Calculated mean nearest-neighbour distance and work function of films that contain nitrogen

We calculate the mean nearest-neighbour distance and work function of 7 films that contain nitrogen with PBEsol in the unnamed code, and the following table reports the results.

```
crystal             crystal structure                    film  mean nearest-neighbour distance (Å)  work function (eV)
TiN(110)                    rock salt                   4.5 Å                                2.042                3.29
HfTi2NbN4(010)                   C2/m                   6.1 Å                                2.017                3.29
V2N3(10-10)                     P-3m1                   7.2 Å                                1.684                3.75
VMoN2(11-20)                    P-6m2                   5.6 Å                                1.969                3.97
WN(11-20)                     WC type                   5.7 Å                                2.089                4.48
Ti3Mo3As2N4(10-10)                  –  7 Å, As at the surface                                2.169                4.90
YSc2In2N5(100)                   C2/m                   4.7 Å                                2.122                5.00
```

The table shows a general tendency for the mean nearest-neighbour distance to rise as the work function rises. VMoN2(11-20) and TiN(110) depart from the trend. With a work function of 3.97 eV, VMoN2(11-20) exceeds TiN(110) (3.29 eV), yet the mean nearest-neighbour distance of VMoN2(11-20), 1.969 Å, is smaller than that of TiN(110), 2.042 Å.